## Computed electron–phonon coupling constant, c-axis phonon-limited resistivity at 300 K, mean nearest-neighbour distance and Fermi velocity for crystals that contain silver

The values in this table come from PBEsol calculations in the unnamed code and cover the electron–phonon coupling constant, c-axis phonon-limited resistivity at 300 K, mean nearest-neighbour distance and Fermi velocity of 17 crystals that contain silver.

\begin{tabular}{lrrrrr}
\hline
crystal & structure & electron–phonon coupling λ & c-axis phonon-limited resistivity at 300 K (μΩ cm) & mean nearest-neighbour distance (Å) & mean Fermi velocity (×10⁵ m/s) \\
\hline
AgO & P4\_2/mmc & 0.8 & 56.6 & 2.117 & 3.598 \\
Ag2O & CdI2 type & 0.5 & 33.7 & 2.296 & 3.874 \\
Cu2AgIr & I-4m2 & 0.2 & 37.9 & 2.625 & 2.612 \\
AgRhRu2 & P3m1 & 0.6 & 27.3 & 2.628 & 4.079 \\
CuAgRhIr & P3m1 & 0.3 & 12.9 & 2.644 & 3.855 \\
In2CuAg & P-3m1 & 0.5 & 10.9 & 2.662 & 10.423 \\
TiCu2Ag & I-4m2 & 0.4 & 61.0 & 2.666 & 2.757 \\
CuAgSn2 & P-3m1 & 0.4 & 11.1 & 2.669 & 10.712 \\
CuAgSb2 & P-3m1 & 0.7 & 18.0 & 2.697 & 7.690 \\
TiAlAg2 & P4mm & 0.3 & 20.4 & 2.781 & 3.894 \\
InAgAuSb & P3m1 & 0.4 & 17.3 & 2.793 & 9.654 \\
GaAg3 & P-3m1 & 0.4 & 5.6 & 2.801 & 10.460 \\
Ag3Pt & I4/mmm & 0.1 & 2.4 & 2.825 & 8.963 \\
Ag2Au & R-3m & 0.2 & 2.9 & 2.855 & 12.786 \\
InAgAu2 & P3m1 & 0.3 & 8.2 & 2.857 & 10.325 \\
InAg3 & P-3m1 & 0.3 & 5.0 & 2.884 & 10.698 \\
InAgAu2 & I-4m2 & 0.4 & 9.4 & 2.886 & 10.905 \\
\hline
\end{tabular}

The highest Fermi velocity belongs to Ag2Au (12.786 ×10⁵ m/s), the lowest to Cu2AgIr (2.612 ×10⁵ m/s). In general, the c-axis phonon-limited resistivity at 300 K falls as the Fermi velocity rises, although not in every case.

CuAgSn2 departs from this tendency: its Fermi velocity is higher than that of Ag3Pt (10.712 ×10⁵ m/s against 8.963 ×10⁵ m/s), yet its c-axis phonon-limited resistivity at 300 K is higher (11.1 μΩ cm against 2.4 μΩ cm). The 4 crystals that contain gold have a mean Fermi velocity of 10.918 ×10⁵ m/s, the others a mean of 6.432 ×10⁵ m/s.